## Computed degree of spin polarisation near the Fermi level and maximum atomic spin moment of crystals of space group P4/mmm that contain oxygen

The degree of spin polarisation near the Fermi level and maximum atomic spin moment given here for 13 crystals of space group P4/mmm that contain oxygen came from r2SCAN calculations run in VASP 6.6.1. The structures used here had first been relaxed with PBE. Unlike the other columns, the mean atomic mass came directly from the formula of each crystal.

```
crystal	degree of spin polarisation (%)	mean atomic mass (u)	max. spin moment of an atom (μB)
BaFe2SnO6	41.27	46.37	3.44
Ca2NbFeO6	34.43	32.49	4.01
La2VCrO6	100.00	47.68	2.73
Sr2NbRuO6	78.41	46.52	0.93
NaNb2FeO6	58.67	36.06	3.30
Ba2HfVO6	100.00	60.01	1.04
TiTaPb2O6	55.76	73.92	0.60
LiScFe2O4	58.38	28.45	3.20
TiMnPb2O6	69.60	61.32	2.89
Ba2ZrVO6	100.00	51.28	1.03
Mn6Cu2CO	15.57	48.47	3.58
Ca2NbVO6	84.45	32.00	1.61
BaFe2PbO6	64.49	55.22	3.42
```

Where the maximum atomic spin moment was larger, the degree of spin polarisation near the Fermi level was mostly lower. La2VCrO6 and TiTaPb2O6 did not fit this. The maximum atomic spin moment of La2VCrO6 was larger (2.73 μB against 0.60 μB), but its degree of spin polarisation near the Fermi level, 100.00 %, was higher than the 55.76 % of TiTaPb2O6.